Crystals of space group Cmc2_1: calculated band gap, formation energy and effective electron mass

This table gives band gap, formation energy and effective electron mass for 10 crystals of space group Cmc2_1. The values are not measured. They were calculated with PBE, using VASP. The mean atomic mass in the table is not a result of the calculations. It follows directly from the chemical formula.

| crystal | mean atomic mass (u) | band gap (eV) | formation energy (eV/atom) | electron mass (mₑ) |
|---|---|---|---|---|
| ZrGeTe4 | 112 | 0.4 | -0.52 | 0.346 |
| Zn2CdSe3 | 80 | 0.9 | -0.67 | 0.080 |
| Si2As2O | 44 | 1.2 | -0.68 | 0.429 |
| Cu2SiO3 | 34 | 1.3 | -1.47 | 0.728 |
| Si2P2O | 27 | 1.5 | -0.80 | 0.470 |
| LaAsO4 | 46 | 1.9 | -2.21 | 0.649 |
| Al3AsN2 | 31 | 1.9 | -0.93 | 0.343 |
| LaSbO4 | 54 | 2.0 | -2.36 | 0.524 |
| Sc2ZrHfO7 | 43 | 3.0 | -3.29 | 2.474 |
| NbAlO4 | 31 | 3.1 | -2.66 | 2.485 |

Of all crystals in the table, ZrGeTe4 has the highest formation energy and Sc2ZrHfO7 the lowest. In general, the formation energy is lower where the band gap is larger, although there are exceptions. The tendency does not hold for Si2P2O and Cu2SiO3. For Si2P2O, the band gap is 1.5 eV and the formation energy is -0.80 eV/atom. For Cu2SiO3, they are 1.3 eV and -1.47 eV/atom. So Si2P2O has the larger band gap but the higher formation energy.